## Table of Young's modulus, elastic constant C44 and Grüneisen parameter for crystals that contain bismuth

VASP was used with PBEsol to calculate Young's modulus, elastic constant C44 and Grüneisen parameter. The calculations cover 14 crystals that contain bismuth. The table below gives the results. Unlike the other values, the mean atomic mass requires no calculation. The formula determines it.

| crystal | Young's modulus (GPa) | mean atomic mass (u) | C44 (GPa) | Grüneisen parameter at 300 K |
|---|---|---|---|---|
| K3Bi (P6_3/mmc) | 15 | 81.57 | 4 | 1.15 |
| Cs2LiBiCl6 (Fm-3m) | 29 | 69.44 | 12 | 2.10 |
| LaBi (rock salt) | 72 | 173.94 | 16 | 1.50 |
| InNiBi (half-Heusler) | 78 | 127.50 | 22 | 2.11 |
| MgAgBi (half-Heusler) | 49 | 113.72 | 25 | 1.81 |
| LuBi2ClO4 (P4/mmm) | 108 | 86.55 | 25 | 1.43 |
| La2Bi (I4/mmm) | 76 | 162.27 | 26 | 1.36 |
| CsBiS2 (R-3m) | 58 | 101.50 | 26 | 1.68 |
| In4BiP3 (P-43m) | 66 | 95.15 | 33 | 0.60 |
| NiBiSe (P2_13) | 119 | 115.55 | 41 | 1.66 |
| YPdBi (half-Heusler) | 108 | 134.77 | 43 | 1.75 |
| Ga2BiP (I-42d) | 86 | 94.85 | 44 | 0.67 |
| LuNiBi (half-Heusler) | 143 | 147.55 | 51 | 1.67 |
| TaSiBi (P4/nmm) | 203 | 139.34 | 98 | 1.69 |

In this table, a higher elastic constant C44 tends to go with a higher Young's modulus. The tendency has exceptions. Compare CsBiS2 with InNiBi. The elastic constant C44 is 26 GPa for CsBiS2 and 22 GPa for InNiBi, so it is higher for CsBiS2. The Young's modulus is 58 GPa for CsBiS2 and 78 GPa for InNiBi, which is lower for CsBiS2. The elastic constant C44 is highest for TaSiBi (98 GPa) and lowest for K3Bi (4 GPa).